### Crystals that contain magnesium: effective electron mass and density

The data cover 9 crystals that contain magnesium. Their effective electron mass and density were computed in VASP 6.6.1 at the r2SCAN level.

| crystal | structure | electron mass (mₑ) | density (g/cm³) |
|---|---|---|---|
| LaMgInO4 | I4mm | 0.32 | 6.43 |
| MgZn2CdSi2O8 | C2/m | 0.33 | 5.26 |
| MgZn3Si2Ge2N8 | P1 | 0.28 | 5.09 |
| SrMgO2 | Pnma | 0.38 | 4.31 |
| Mg4CdTe5 | R3m | 0.18 | 4.14 |
| Mg2TeSe | R3m | 0.22 | 3.56 |
| Mg4AsBr5 | P-62m | 0.27 | 3.29 |
| Ca3MgC4N8 | R-3m | 0.59 | 2.34 |
| Mg2SiH2O5 | Imm2 | 0.47 | 2.29 |

The effective electron mass and the density show no clear relation in this table. The effective electron mass ranges from 0.18 mₑ for Mg4CdTe5 to 0.59 mₑ for Ca3MgC4N8.